The elastic constant C44, elastic constant C11, mean nearest-neighbour distance and elastic constant C33 given here for 9 crystals of space group P3m1 are computed values. They come from PET-OMAD-S calculations carried out with UPET.

\begin{tabular}{lrrrr}
\hline
crystal & C44 (GPa) & C11 (GPa) & mean nearest-neighbour distance (Å) & C33 (GPa) \\
\hline
ScAlN2 & 69 & 263.79 & 1.94 & 204 \\
CdSn2Se2S & 29 & 85.62 & 2.85 & 78 \\
Ti3V3Al2C4 & 139 & 327.72 & 2.15 & 304 \\
Sc3GaIn4N8 & 47 & 219.90 & 2.08 & 200 \\
Si2Sn3Pb3 & 13 & 60.89 & 2.75 & 74 \\
InCuAgPd & 43 & 135.33 & 2.69 & 196 \\
Mg3Cd3Se2S4 & 14 & 76.88 & 2.50 & 86 \\
Si5Sn & 33 & 132.32 & 2.39 & 145 \\
In3SbP2 & 23 & 86.93 & 2.59 & 106 \\
\hline
\end{tabular}

Crystals with a higher elastic constant C33 tend to have a smaller mean nearest-neighbour distance. The trend is not strict. An example against the trend is InCuAgPd. Its elastic constant C33 of 196 GPa exceeds the 86 GPa of Mg3Cd3Se2S4. Its mean nearest-neighbour distance of 2.69 Å is nonetheless larger than that of Mg3Cd3Se2S4, which is 2.50 Å. Of all crystals listed, CdSn2Se2S has the largest mean nearest-neighbour distance (2.85 Å). ScAlN2 has the smallest mean nearest-neighbour distance (1.94 Å).